### Crystals of space group Pm: calculated effective hole mass, lattice parameter b and minimum direct gap

For 8 crystals of space group Pm, the effective hole mass, lattice parameter b and minimum direct gap given below were obtained from r2SCAN+rVV10 calculations performed in VASP 6.6.1.

```
crystal,hole mass (mₑ),b (Å),minimum direct gap (eV)
Sn4Te2SeS,0.192,4.226,0.5
Ga2In2AsP3,0.170,4.033,0.7
Ge8Te3Se4S,0.424,3.908,0.8
Sn4TeSe3,0.329,4.193,1.0
Ge3PbSe4,0.464,3.918,1.1
Sn2SeS3,0.698,3.700,1.5
Ge3PbS4,1.212,3.731,1.5
Mg2ZnGe3O6,1.298,3.089,2.0
```

Sn4Te2SeS has the largest lattice parameter b in the table (4.226 Å), and Mg2ZnGe3O6 the smallest lattice parameter b (3.089 Å). In most cases, the lattice parameter b is smaller where the effective hole mass is larger.

Sn4Te2SeS and Ga2In2AsP3 depart from this tendency. Sn4Te2SeS has the larger effective hole mass (0.192 mₑ against 0.170 mₑ), yet its lattice parameter b (4.226 Å) is larger than that of Ga2In2AsP3 (4.033 Å). Averaged over the 3 crystals that contain tellurium, the lattice parameter b is 4.109 Å. For the remaining crystals, the mean is 3.694 Å.

These calculations do not settle whether all the crystals considered can be made, and several exist only on paper.